For 12 crystals of space group Immm we calculated the density and volume per atom with PBEsol in GPAW 26.7.0, and the results are gathered in the table below. The mean atomic mass in the table was not calculated but simply worked out from each formula.

| crystal | density (g/cm³) | volume per atom (Å³) | mean atomic mass (u) |
|---|---|---|---|
| Al2Cu | 4.534 | 14.3 | 39.2 |
| Sc2GaN3 | 5.230 | 10.7 | 33.6 |
| Ni2RuSi6 | 5.246 | 13.6 | 43.0 |
| HfTi3O8 | 5.698 | 10.9 | 37.5 |
| Ca2CdPd2 | 6.102 | 22.1 | 81.1 |
| SiGeSn2O8 | 6.225 | 10.4 | 38.8 |
| Ti2NbWO8 | 6.365 | 10.9 | 41.7 |
| Zn2SnSe3 | 6.482 | 20.8 | 81.1 |
| InSb | 7.437 | 26.4 | 118.3 |
| HfNbB4 | 9.263 | 9.4 | 52.4 |
| AlRu3 | 10.262 | 13.4 | 82.5 |
| Rh2Ru | 12.574 | 13.5 | 102.3 |

On the whole, the density follows the mean atomic mass: where the mean atomic mass is higher, the density tends to be higher too. The tendency does not hold for Ni2RuSi6 and SiGeSn2O8. Although the mean atomic mass of Ni2RuSi6 is higher (43.0 u against 38.8 u), its density is lower than that of SiGeSn2O8 (5.246 g/cm³ against 6.225 g/cm³). Density is the mean atomic mass divided by the volume per atom, so the lower density of Ni2RuSi6 compared with SiGeSn2O8, despite its heavier atoms, comes down to space: 13.6 Å³ per atom for Ni2RuSi6 against 10.4 Å³ for SiGeSn2O8. Splitting the table helps here: the 3 crystals that contain ruthenium reach a mean density of 9.361 g/cm³, and the remaining ones 6.371 g/cm³.